**Calculated effective electron mass and density of crystals that contain nitrogen**

Calculations with PBE in VASP 6.6.1 provided the effective electron mass and density of 20 crystals that contain nitrogen, which are presented in the following table. The mean atomic mass requires no calculation of the kind reported here, since it is fixed by the chemical formula.

```
crystal       structure  electron mass (mₑ)  mean atomic mass (u)  density (g/cm³)
KAgN2O4              Cm               3.810                    30              2.6
Sc3AlGa2B2N8         C2               3.013                    27              4.2
ScAlGaBN4          Aem2               1.117                    26              4.2
HfSi2PbN4O2          P1               0.815                    53              5.9
LaZrNO2            Pmma               0.548                    55              6.3
Al7InN8            P3m1               0.460                    26              3.8
ScGaN2             C2/m               0.419                    36              5.5
YScAlN3              Pm               0.346                    34              4.8
Sc3Al2N5           R-3m               0.340                    26              4.2
ZrSiGe3SnN8          Pm               0.293                    41              4.9
Al3P3N8            R-3m               0.292                    20              4.0
Y3Sc2GaN6          P3m1               0.285                    43              5.5
MgGeN2           P2_1/c               0.246                    31              4.1
ScAlGa2N4          P3m1               0.233                    33              4.6
ScAl2In3N6           Cm               0.178                    44              5.3
AlGa4N5             R3m               0.174                    38              5.4
Y2In3BN6             Cm               0.159                    51              5.7
Al2GaIn3N6           Cm               0.122                    46              5.7
AlGa2In2N5         C222               0.104                    47              5.9
ScInN2           P4/mmm               0.091                    47              6.3
```

In the majority of cases, the crystals of higher mean atomic mass are also those of higher density. An exception is KAgN2O4. Its mean atomic mass (30 u) is higher than that of ScAlGaBN4 (26 u), yet its density, 2.6 g/cm³, is lower than the 4.2 g/cm³ of ScAlGaBN4. Of the two, KAgN2O4 is less dense even though its atoms are heavier. The reason is the volume per atom, 19.02 Å³ for KAgN2O4 and 10.25 Å³ for ScAlGaBN4. With PBE, volumes are usually somewhat larger than measured, which makes the densities slightly too low.